Results for crystals that contain thallium: band gaps

For 11 crystals that contain thallium, the band gaps were calculated with LAK using VASP. The results are collected in the following table. All calculations used structures that had previously been relaxed with PBEsol. The mean atomic mass in the table is not a calculated result but follows directly from the chemical formula.

```
crystal            mean atomic mass (u)  band gap (eV)
VTlC2 (R3m)                          70          0.573
TlCuSn2P4 (I-4)                      79          0.514
Tl3Cu5O4 (C2)                        83          1.079
Y3Mg2Tl (P-3m1)                      87          0.000
Y3MgTl2 (P-3m1)                     117          0.000
TlBiS2 (R-3m)                       119          0.851
VTl3Se4 (I-43m)                     122          1.842
TlBiSe2 (R-3m)                      143          0.538
InTl2I3 (Cmmm)                      151          1.284
Sr2TlCdHg4 (R-3m)                   162          0.000
SrEuTl4 (P-6m2)                     176          0.000
```

No clear relation between band gap and mean atomic mass can be seen in this table.